# Maximum zone-centre phonon frequency without LO shift, lattice parameter a and minimum optical phonon frequency of crystals with the half-Heusler structure

For 8 crystals with the half-Heusler structure, I computed the maximum zone-centre phonon frequency without LO shift, lattice parameter a and minimum optical phonon frequency with SIESTA at the AM05 level, and the results are collected in the following table.

\begin{tabular}{lrrr}
\hline
crystal & max. phonon at Γ, no LO shift (cm⁻¹) & a (Å) & min. optical phonon at Γ (cm⁻¹) \\
\hline
LiZnSb & 286.3 & 6.3491 & 151.70 \\
LuNiSb & 212.8 & 6.1651 & 165.78 \\
ZrPtGe & 217.5 & 6.1389 & 182.95 \\
TiPtGe & 243.3 & 5.9281 & 193.38 \\
LiZnAs & 350.3 & 5.9299 & 199.78 \\
ScNiSb & 259.2 & 6.0196 & 214.94 \\
LiZnP & 389.4 & 5.7021 & 245.39 \\
LiZnN & 527.2 & 4.8680 & 389.29 \\
\hline
\end{tabular}

The lattice parameter a ranges from 4.8680 Å for LiZnN to 6.3491 Å for LiZnSb. Crystals with a larger lattice parameter a mostly have a lower minimum optical phonon frequency. ScNiSb does not fit this tendency: its lattice parameter a is larger than that of TiPtGe (6.0196 Å against 5.9281 Å), yet its minimum optical phonon frequency is higher (214.94 cm⁻¹ against 193.38 cm⁻¹). Each step down the group in LiZnN 4.8680 Å, LiZnP 5.7021 Å, LiZnAs 5.9299 Å, LiZnSb 6.3491 Å brings an increase in lattice parameter a.